### Results for crystals that contain mercury: formation energies

For 12 crystals that contain mercury, the table gives the formation energies as we calculate them with PBEsol, using Quantum ESPRESSO 7.5. We add the mean atomic mass from the formula. It is not a result of the calculations.

| crystal | formation energy (eV/atom) | mean atomic mass (u) |
|---|---|---|
| Hg5TeSe4 (Imm2) | −0.17 | 144.64 |
| Hg4SnS5 (R-3m) | −0.18 | 108.14 |
| ZnHg2PbTe4 (Aem2) | −0.14 | 148.02 |
| Ba2CdHgS4 (Pmn2_1) | −1.30 | 89.49 |
| NaAgHgO2 (I4mm) | −0.58 | 72.69 |
| CdHg5Te6 (P31m) | −0.15 | 156.75 |
| Zn2CdHgP2BrCl (Cm) | −0.39 | 77.63 |
| Hf2ZnHgO6 (R-3) | −2.47 | 71.89 |
| CaHg5 (P6/mmm) | −0.19 | 173.84 |
| Zn5Hg2TeS6 (R3m) | −0.53 | 74.86 |
| Hg2Re2O7 (Fd-3m) | −1.16 | 80.51 |
| Au2HgSiTe4 (I-42m) | 0.01 | 141.63 |

Sorting the rows by formation energy shows that the mean atomic mass mostly grows along with it, so a higher formation energy tends to mean a higher mean atomic mass. Au2HgSiTe4 and CaHg5 go against this tendency. The formation energy of Au2HgSiTe4 is higher (0.01 eV/atom against −0.19 eV/atom), yet its mean atomic mass is lower (141.63 u against 173.84 u). The tendency fails for Zn5Hg2TeS6 and Ba2CdHgS4 too. Here Zn5Hg2TeS6 reaches the higher formation energy (−0.53 eV/atom against −1.30 eV/atom), and yet the mean atomic mass of Zn5Hg2TeS6 is lower than that of Ba2CdHgS4, at 74.86 u compared with 89.49 u. Au2HgSiTe4 has the highest formation energy in the table, 0.01 eV/atom, and Hf2ZnHgO6 has the lowest formation energy, −2.47 eV/atom.